# Calculated Young's modulus and volume per atom of crystals that contain scandium

For 14 crystals that contain scandium we calculated the Young's modulus and volume per atom with SevenNet-0+D3(BJ), using SevenNet. The results are collected in the table below.

```
crystal,structure,Young's modulus (GPa),volume per atom (Å³)
Sc2I3Br3,R3,16.2,34.407
Sc2Br3F3,R3,25.5,22.930
Sc2CdO4,spinel,134.3,13.144
YScInN3,Cmmm,233.2,12.942
YScInN3,Cmcm,224.8,12.931
ScIn3O6,R3,153.0,12.739
ScInSiGeO7,P1,138.2,12.424
Sc2InN3,Immm,255.6,11.641
Y3ScAl4In4N12,P3m1,193.1,11.612
Sc4InN5,Immm,263.2,11.441
YSc4AlN6,Cm,282.5,11.333
LuScAl2O6,P2_1/c,183.2,11.048
Sc3AlO6,R3,223.0,10.855
ScAl2GaO6,R3,260.7,9.560
```

A larger volume per atom is, on the whole, accompanied by a lower Young's modulus. YScInN3 (Cmmm) and LuScAl2O6 depart from this pattern: with 12.942 Å³ against 11.048 Å³, YScInN3 (Cmmm) has the larger volume per atom, yet its Young's modulus of 233.2 GPa is higher than the 183.2 GPa found for LuScAl2O6. At 34.407 Å³, the volume per atom of Sc2I3Br3 is the largest in the set. The smallest value, 9.560 Å³, belongs to ScAl2GaO6.